# Crystals of three elements and their densities of states near the Fermi level

For 13 crystals of three elements, the table gives the densities of states near the Fermi level. The calculations used revPBE as implemented in GPAW. The crystal structures had been relaxed beforehand with PBE. Unlike the other columns, the mean atomic mass comes from the formula, not from the calculations.

\begin{tabular}{lrrr}
\hline
crystal & structure & mean atomic mass (u) & DOS within 0.2 eV of the Fermi level (states/eV per atom) \\
\hline
FeMoB8 & C2/m & 23.83 & 0.1 \\
Be4AlCu & F-43m & 21.10 & 0.1 \\
Mg3B5C & Amm2 & 15.44 & 0.2 \\
Co2MoB4 & Immm & 36.72 & 0.3 \\
LaCu2Si2 & I4/mmm & 64.43 & 0.3 \\
YCoC2 & Amm2 & 42.97 & 0.4 \\
Hf2SnSe6 & Immm & 105.50 & 0.4 \\
Al4CuRh & P4/mmm & 45.73 & 0.5 \\
ScCo3B2 & P6/mmm & 40.56 & 0.6 \\
FeRe3Si4 & R3 & 90.85 & 0.6 \\
Fe6CoPt & P4/mmm & 73.64 & 0.6 \\
LaFe2Si2 & I4/mmm & 61.35 & 0.7 \\
InFe2Co & P4/mmm & 71.36 & 0.8 \\
\hline
\end{tabular}

Averaged over the 5 crystals that contain iron, the density of states near the Fermi level is 0.6 states/eV per atom. The other crystals average 0.3 states/eV per atom. Crystals with a higher mean atomic mass mostly have a higher density of states near the Fermi level as well. An exception is Hf2SnSe6. Its mean atomic mass is higher than that of LaFe2Si2 (105.50 u against 61.35 u), but its density of states near the Fermi level is lower: 0.4 states/eV per atom against 0.7 states/eV per atom.